Calculated values (HSE06, VASP 6.6.1) of the ionisation energy, electron affinity and band gap are listed for 11 films with (010) faces that contain nitrogen. Structures: relaxed with PBEsol before these calculations.

```
crystal         crystal structure                    film  ionisation energy (eV)  electron affinity (eV)  band gap (eV)
YSc2AlN4(010)                  Cm                   7.9 Å                   3.760                   2.439            1.3
Lu3InN4(010)                 C2/m                   8.3 Å                   3.969                   2.703            1.3
YScIn2N4(010)                   –   9 Å, Y at the surface                   4.012                   1.726            2.3
ScAlN2(010)                  Pmmn                   6.5 Å                   4.611                   2.143            2.5
ScInN2(010)                     –  9 Å, Sc at the surface                   4.653                   2.242            2.4
Al2In2PN3(010)                 Cm                   8.8 Å                   5.952                   4.046            1.9
AlBN2(010)                 Pmc2_1                  20.1 Å                   6.005                   2.879            3.1
TiSiN2O(010)                   Cc                  11.6 Å                   6.025                   2.962            3.1
ZnGeN2(010)                Pna2_1                   9.6 Å                   6.827                   3.931            2.9
Zn2NCl(010)                Pna2_1                  10.9 Å                   7.021                   3.609            3.4
Si2N2O(010)                Cmc2_1                   8.3 Å                   7.467                   2.999            4.5
```

Al2In2PN3(010) has the largest electron affinity in the table, 4.046 eV, and YScIn2N4(010) the smallest, 1.726 eV. In most cases, the crystal with the higher ionisation energy also has the larger electron affinity.

Si2N2O(010) and Al2In2PN3(010) go against this. Si2N2O(010) has the higher ionisation energy (7.467 eV against 5.952 eV), yet its electron affinity is smaller: 2.999 eV against 4.046 eV. Mean electron affinity: 2.138 eV for the 4 crystals that contain scandium, 3.304 eV for the rest. Al2In2PN3(010) and AlBN2(010) have nearly the same ionisation energy (5.952 eV and 6.005 eV) but clearly different electron affinities: 4.046 eV and 2.879 eV.